## Bromine-doped crystals compared by substitution energy and distance to the site's neighbours

This table contains calculated values of substitution energy and distance to the site's neighbours for 17 bromine-doped crystals. All calculations were done in VASP using r2SCAN+D3(BJ).

```json
[
  {"crystal": "HfTe2", "crystal structure": "CdI2 type", "defect": "Br-doped, cell of 27 atoms", "substitution energy (eV)": -0.74, "mean distance to neighbours (Å)": 2.836},
  {"crystal": "HfSiTe", "crystal structure": "P4/nmm", "defect": "Br-doped, cell of 24 atoms", "substitution energy (eV)": -0.66, "mean distance to neighbours (Å)": 2.869},
  {"crystal": "NbSe2", "crystal structure": "P-6m2", "defect": "Br-doped, cell of 36 atoms", "substitution energy (eV)": -0.63, "mean distance to neighbours (Å)": 2.681},
  {"crystal": "HfTiSe4", "crystal structure": "P-3m1", "defect": "Br-doped, cell of 24 atoms", "substitution energy (eV)": -0.49, "mean distance to neighbours (Å)": 2.705},
  {"crystal": "ZrSnSeS3", "crystal structure": "P3m1", "defect": "Br-doped, cell of 24 atoms", "substitution energy (eV)": -0.36, "mean distance to neighbours (Å)": 2.795},
  {"crystal": "TaS2", "crystal structure": "CdI2 type", "defect": "Br-doped, cell of 27 atoms", "substitution energy (eV)": -0.31, "mean distance to neighbours (Å)": 2.754},
  {"crystal": "Sb2Te2Se", "crystal structure": "P-1", "defect": "Br-doped, cell of 30 atoms", "substitution energy (eV)": 0.03, "mean distance to neighbours (Å)": 3.177},
  {"crystal": "GaTe", "crystal structure": "P-6m2", "defect": "Br-doped, cell of 32 atoms", "substitution energy (eV)": 0.54, "mean distance to neighbours (Å)": 2.716},
  {"crystal": "GaTlTeSe", "crystal structure": "R3m", "defect": "Br-doped, cell of 28 atoms", "substitution energy (eV)": 0.55, "mean distance to neighbours (Å)": 2.695},
  {"crystal": "ZrMoS4", "crystal structure": "P-6m2", "defect": "Br-doped, cell of 24 atoms", "substitution energy (eV)": 0.74, "mean distance to neighbours (Å)": 2.640},
  {"crystal": "TaMo3Se8", "crystal structure": "P-6m2", "defect": "Br-doped, cell of 36 atoms", "substitution energy (eV)": 1.00, "mean distance to neighbours (Å)": 2.631},
  {"crystal": "NbW3Se6S2", "crystal structure": "P3m1", "defect": "Br-doped, cell of 36 atoms", "substitution energy (eV)": 1.02, "mean distance to neighbours (Å)": 2.634},
  {"crystal": "WMo3Se2S6", "crystal structure": "Pmm2", "defect": "Br-doped, cell of 24 atoms", "substitution energy (eV)": 1.11, "mean distance to neighbours (Å)": 2.624},
  {"crystal": "GeS2", "crystal structure": "P4_2/nmc", "defect": "Br-doped, cell of 24 atoms", "substitution energy (eV)": 1.11, "mean distance to neighbours (Å)": 2.561},
  {"crystal": "Ta2CuS4", "crystal structure": "P3m1", "defect": "Br-doped, cell of 28 atoms", "substitution energy (eV)": 1.13, "mean distance to neighbours (Å)": 2.287},
  {"crystal": "WSeS", "crystal structure": "P-3m1", "defect": "Br-doped, cell of 24 atoms", "substitution energy (eV)": 1.51, "mean distance to neighbours (Å)": 2.645},
  {"crystal": "WMo3S8", "crystal structure": "Pmm2", "defect": "Br-doped, cell of 24 atoms", "substitution energy (eV)": 1.58, "mean distance to neighbours (Å)": 2.648}
]
```

A higher substitution energy usually goes together with a smaller distance to the site's neighbours in this table. The trend is broken by Br-doped Sb2Te2Se and Br-doped NbSe2. With 0.03 eV, Br-doped Sb2Te2Se has a higher substitution energy than Br-doped NbSe2 with -0.63 eV, but the distance to the site's neighbours of Br-doped Sb2Te2Se (3.177 Å) is larger than that of Br-doped NbSe2 (2.681 Å). Br-doped WMo3S8 and Br-doped TaMo3Se8 also deviate from the trend: Br-doped WMo3S8 has the higher substitution energy (1.58 eV against 1.00 eV), but its distance to the site's neighbours is larger (2.648 Å against 2.631 Å). Br-doped WMo3S8 has the highest substitution energy (1.58 eV) and Br-doped HfTe2 the lowest (-0.74 eV). Separating the 3 crystals that contain hafnium from the others gives mean substitution energies of -0.63 eV and 0.64 eV, respectively.